Crystals of space group P4mm that contain silicon: density of states near the Fermi level and mean nearest-neighbour distance

Table entries give the density of states near the Fermi level and mean nearest-neighbour distance for 10 crystals of space group P4mm that contain silicon. These values come from PBEsol calculations carried out in Quantum ESPRESSO. Such calculations do not establish that the crystals can be made. Some of them have been described only on paper.

```
crystal	DOS within 0.2 eV of the Fermi level (states/eV per atom)	mean nearest-neighbour distance (Å)
CoPtSiGe	0.648	2.403
Co2Pd2IrSi5	0.576	2.469
IrRuSiGe	0.467	2.536
NiIrSi2	0.405	2.354
YVCu2Si4	0.376	2.490
NiRuSiGe	0.345	2.478
NiPdSi2	0.283	2.357
YTaCu2Si4	0.278	2.509
NiPtSi2	0.249	2.348
Pt2SiGe	0.159	2.475
```

The density of states near the Fermi level ranges from 0.159 states/eV per atom for Pt2SiGe to 0.648 states/eV per atom for CoPtSiGe. The density of states near the Fermi level does not follow the mean nearest-neighbour distance in any evident way. The mean nearest-neighbour distance hardly separates Co2Pd2IrSi5 (2.469 Å) from Pt2SiGe (2.475 Å). The density of states near the Fermi level does, with 0.576 states/eV per atom against 0.159 states/eV per atom.